**Worked example on crystals that contain silicon: effective hole mass and band gap**

We calculated the effective hole mass and band gap for 6 crystals that contain silicon with PBEsol in GPAW. The results are given in the table. All crystal structures had been relaxed beforehand with LDA. We obtained the mean atomic mass from the formula of each crystal, not from the calculations.

| crystal | structure | hole mass (mₑ) | band gap (eV) | mean atomic mass (u) |
|---|---|---|---|---|
| ScInSi2O7 | C2 | 2.2 | 3.77 | 29.8 |
| SiSe2O6 | P2_1/c | 2.6 | 4.24 | 31.3 |
| HfSi4GeN8 | R3m | 0.7 | 1.48 | 34.0 |
| SiGeSn2O8 | Immm | 1.3 | 1.70 | 38.8 |
| SnSiO3 | Amm2 | 1.1 | 0.90 | 39.0 |
| HfSiC2 | P3m1 | 0.8 | 1.14 | 57.6 |

As a rule, though not without exceptions, the crystals with the larger band gap were also those with the larger effective hole mass. Comparing HfSi4GeN8 with SnSiO3 gave a counterexample. The band gap of HfSi4GeN8, 1.48 eV, was larger than that of SnSiO3, 0.90 eV, whereas its effective hole mass, 0.7 mₑ, was smaller than the 1.1 mₑ found for SnSiO3. In this set, the effective hole mass ranged from 0.7 mₑ for HfSi4GeN8 to 2.6 mₑ for SiSe2O6. Band gaps from PBEsol are usually underestimated compared with measurements.